**Films with (110) faces that contain calcium, calculated work function and mean nearest-neighbour distance**

Listed below are 7 films with (110) faces that contain calcium together with their work function and mean nearest-neighbour distance. All values were calculated with PBE using VASP.

| crystal | crystal structure | film | work function (eV) | mean nearest-neighbour distance (Å) |
|---|---|---|---|---|
| Ca4Mg6Si5(110) | – | 11 Å, Ca at the surface | 2.71 | 2.7609 |
| CaAl2C2(110) | P2/m | 7.5 Å | 3.59 | 2.0489 |
| CaLi2Si(110) | P4/mmm | 5.0 Å | 3.10 | 2.7028 |
| Ca2LiMg(110) | Heusler | 8.4 Å | 2.91 | 3.3351 |
| CaMg3Cd2(110) | – | 8 Å, Ca at the surface | 2.50 | 2.9668 |
| SrCa(110) | P4/mmm | 8.6 Å | 2.53 | 3.9861 |
| CaB6(110) | Pm-3m | 11.7 Å | 5.07 | 1.8571 |

When the crystals are compared by mean nearest-neighbour distance, those with the larger values are mostly found to have a smaller work function. Ca2LiMg(110) and Ca4Mg6Si5(110) go against this. Although the mean nearest-neighbour distance of Ca2LiMg(110) (3.3351 Å) is larger than that of Ca4Mg6Si5(110) (2.7609 Å), a larger work function is obtained for Ca2LiMg(110): 2.91 eV against 2.71 eV. Among the listed crystals, the mean nearest-neighbour distance is largest for SrCa(110), at 3.9861 Å, and smallest for CaB6(110), at 1.8571 Å.